### Films with (10-10) faces, surface energy, mean nearest-neighbour distance and work function

For 9 films with (10-10) faces we now have surface energy, mean nearest-neighbour distance and work function, calculated at the PBE level in SIESTA 5.4.2. They are all in the table.

| crystal | crystal structure | film | surface energy (J/m²) | mean nearest-neighbour distance (Å) | work function (eV) |
|---|---|---|---|---|---|
| InCuO2(10-10) | R-3m | 5.7 Å | 1.2 | 1.895 | 5.49 |
| PtRh(10-10) | R-3m | 6.3 Å | 2.2 | 2.670 | 5.14 |
| CuPt(10-10) | R-3m | 6.3 Å | 2.0 | 2.596 | 5.08 |
| Ag2O(10-10) | CdI2 type | 11.1 Å | 0.9 | 2.266 | 4.97 |
| PdSb(10-10) | NiAs type | 3.6 Å | 0.7 | 2.721 | 4.94 |
| AuSn(10-10) | NiAs type | 3.8 Å | 0.6 | 2.831 | 4.24 |
| WN(10-10) | wurtzite | 7.5 Å | 1.4 | 1.989 | 4.13 |
| Zn(10-10) | hcp | 9.2 Å | 1.0 | 2.639 | 3.56 |
| ZrHf(10-10) | R-3m | 4.5 Å | 1.8 | 2.977 | 3.31 |

Knowing the work function here doesn't tell you much about the surface energy. Of all crystals in the table, PtRh(10-10) has the highest surface energy (2.2 J/m²) and AuSn(10-10) the lowest surface energy (0.6 J/m²).